This table holds the elastic constant C12 and Poisson's ratio of 7 crystals that contain nitrogen, calculated with PET-OMat-S in UPET 0.3.1.

```
crystal             C12 (GPa)  Poisson's ratio
Pt2NCl (P-4m2)             61             0.41
NaVCuN2 (P-4m2)            95             0.31
Sc2AlGaN4 (I-4)           125             0.32
Hf2TiMoN4 (I4/mmm)        140             0.32
MgVN2 (P6_3/mmc)          150             0.24
HfTi3CrN5 (I4mm)          182             0.27
Zr5SiN8 (I-4)             132             0.37
```

Sorting by Poisson's ratio roughly reverses the order by elastic constant C12, since higher Poisson's ratios tend to come with lower elastic constants C12. Zr5SiN8 and NaVCuN2 go against this. Zr5SiN8 has the higher Poisson's ratio of the two, 0.37 compared with 0.31, but its elastic constant C12, 132 GPa, is higher than the 95 GPa of NaVCuN2. Of all entries, HfTi3CrN5 comes out with the highest elastic constant C12 (182 GPa). The lowest elastic constant C12 is that of Pt2NCl, at 61 GPa.

Calculations of this kind leave open whether all these crystals can be made. Some of them exist only on paper.